### Table of electron affinity, ionisation energy and minimum direct gap for films with (100) faces

Using Quantum ESPRESSO and PBE, we obtained the electron affinity, ionisation energy and minimum direct gap of 6 films with (100) faces, listed in the table that follows. Before the calculations reported here, each structure was relaxed with PBEsol.

| crystal | crystal structure | film | electron affinity (eV) | ionisation energy (eV) | minimum direct gap (eV) |
|---|---|---|---|---|---|
| GeO2(100) | P4_12_12 | 9.9 Å | 5.2 | 8.309 | 3.1 |
| SiO2(100) | P4_32_12 | 10.1 Å | 4.4 | 6.858 | 2.4 |
| Sc2GeTe3Se(100) | Imm2 | 8.6 Å | 4.2 | 4.547 | 0.5 |
| Pb5Te2Se3(100) | C2/m | 12.7 Å | 3.8 | 4.780 | 1.0 |
| Sc2AlN3(100) | C2/m | 13.8 Å | 3.4 | 4.079 | 0.7 |
| ZrHfO4(100) | Pmmn | 5.4 Å | 2.1 | 4.631 | 2.5 |

GeO2(100) has the highest ionisation energy in the table, at 8.309 eV, and Sc2AlN3(100) has the lowest ionisation energy, at 4.079 eV. Broadly, where the ionisation energy is higher, the minimum direct gap is larger too. One exception is given by SiO2(100) and ZrHfO4(100): the ionisation energy is higher for SiO2(100) (6.858 eV) than for ZrHfO4(100) (4.631 eV), while the minimum direct gap is smaller for SiO2(100) (2.4 eV) than for ZrHfO4(100) (2.5 eV). With a nearly equal ionisation energy (4.547 eV versus 4.631 eV), Sc2GeTe3Se(100) and ZrHfO4(100) still have a markedly different minimum direct gap, 0.5 eV versus 2.5 eV.